This table gathers calculated values of the ionisation energy, electron affinity and minimum direct gap for 7 films with (100) faces. All of them come from TM calculations run in VASP 6.6.1. The structures used here were relaxed beforehand with HSE06, a separate method from the one used for the properties.

| crystal | crystal structure | film | ionisation energy (eV) | electron affinity (eV) | minimum direct gap (eV) |
|---|---|---|---|---|---|
| Mg2ZnCdSe4(100) | I-42m | 14.8 Å | 6.062 | 5.201 | 0.9 |
| CdSn4Se5(100) | I4/m | 9.3 Å | 4.379 | 3.751 | 1.0 |
| ScZrTaO6(100) | P4_2nm | 4.8 Å | 7.680 | 3.694 | 4.0 |
| Sn2Te5(100) | C2/m | 5.8 Å | 4.659 | 3.578 | 1.1 |
| SrAlGaS4(100) | P4/nbm | 11.0 Å | 6.447 | 3.402 | 3.1 |
| Mg2ZnSe2S(100) | Cmc2_1 | 18.5 Å | 6.070 | 3.305 | 2.8 |
| MgF2(100) | rutile | 13.9 Å | 9.550 | 3.097 | 6.6 |

As a broad tendency, the crystals with a higher ionisation energy are also the ones with a larger minimum direct gap, though not in every case. Not every pair fits the tendency. The ionisation energy of Mg2ZnCdSe4(100) (6.062 eV) is higher than that of CdSn4Se5(100) (4.379 eV), but the minimum direct gap of Mg2ZnCdSe4(100), 0.9 eV, is smaller than the 1.0 eV found for CdSn4Se5(100). A mean minimum direct gap of 1.6 eV is found for the 3 crystals that contain selenium, and one of 3.7 eV for the remaining crystals.